Calculated volume per atom, density and band gap of crystals that contain magnesium

The table below lists the volume per atom, density and band gap of 6 crystals that contain magnesium, all calculated with PBE in CP2K 2026.2.

| crystal | structure | volume per atom (Å³) | density (g/cm³) | band gap (eV) |
|---|---|---|---|---|
| MgCu2SiTe4 | I-4 | 29.0 | 4.9 | 0.4 |
| Mg2Cd2AgAu | P-6m2 | 20.2 | 7.9 | 0.0 |
| LiMg2Ga | Heusler | 19.0 | 2.7 | 0.0 |
| Mg4ZrTiO8 | C2/m | 11.7 | 3.7 | 2.9 |
| MgZnGe4O10 | Amm2 | 11.3 | 5.0 | 1.4 |
| MgTiO3 | R3c | 10.6 | 3.8 | 3.4 |

As a rule, though not without exceptions, the crystals whose band gap is larger are those whose volume per atom is smaller. Not every pair follows this rule. With 0.4 eV against 0.0 eV, MgCu2SiTe4 has a larger band gap than LiMg2Ga, but its volume per atom is larger: 29.0 Å³ compared with 19.0 Å³. In this set, MgCu2SiTe4 stands at the top in volume per atom, with 29.0 Å³, and MgTiO3 at the bottom, with 10.6 Å³. Averaged over the 3 crystals that contain oxygen, the volume per atom is 11.2 Å³. For the remaining crystals the mean is 22.7 Å³.

Volumes calculated with PBE tend to be slightly larger than measured values, which makes the resulting densities slightly too low.